### Crystals of space group P-4m2 that contain carbon: minimum optical phonon frequency, lattice parameter a, density and formation energy

Below are minimum optical phonon frequency, lattice parameter a, density and formation energy for 9 crystals of space group P-4m2 that contain carbon. Every value is a calculated result. The calculations used MACE-MPA-0 and were run in MACE.

| crystal | min. optical phonon at Γ (cm⁻¹) | a (Å) | density (g/cm³) | formation energy (eV/atom) |
|---|---|---|---|---|
| Na3Zr3In2C2 | -125.12 | 4.5732 | 4.9 | 0.1148 |
| GeSiC2 | 255.60 | 3.1794 | 4.5 | 0.0589 |
| WGeC2 | 123.97 | 3.2319 | 9.4 | 0.5384 |
| NbSnC2 | 89.63 | 3.5160 | 6.3 | 0.4746 |
| ScZnTlC2 | -58.97 | 3.8618 | 6.9 | 0.6639 |
| Mg2Co3Pt3C2 | -68.29 | 3.9634 | 11.1 | -0.1168 |
| ScZnAuC2 | -148.44 | 3.8525 | 7.4 | 0.7416 |
| Mg2Co3Pd3C2 | 24.36 | 3.9495 | 7.7 | -0.0589 |
| Mg2Co3Ni3C2 | 93.00 | 3.7869 | 6.5 | -0.1021 |

Crystals with a higher minimum optical phonon frequency mostly have a smaller lattice parameter a. The tendency does not hold for every pair. For Mg2Co3Pt3C2, the minimum optical phonon frequency is higher than for ScZnAuC2 (-68.29 cm⁻¹ and -148.44 cm⁻¹), but the lattice parameter a is larger (3.9634 Å and 3.8525 Å). The series Mg2Co3Ni3C2 93.00 cm⁻¹, Mg2Co3Pd3C2 24.36 cm⁻¹, Mg2Co3Pt3C2 -68.29 cm⁻¹ replaces one element by the next one down its group. Each step lowers the minimum optical phonon frequency. Of all crystals in the table, GeSiC2 has the highest minimum optical phonon frequency, with 255.60 cm⁻¹. ScZnAuC2 has the lowest, with -148.44 cm⁻¹. An imaginary phonon frequency is reported here with a negative sign. Such a frequency marks the structure as unstable in this form.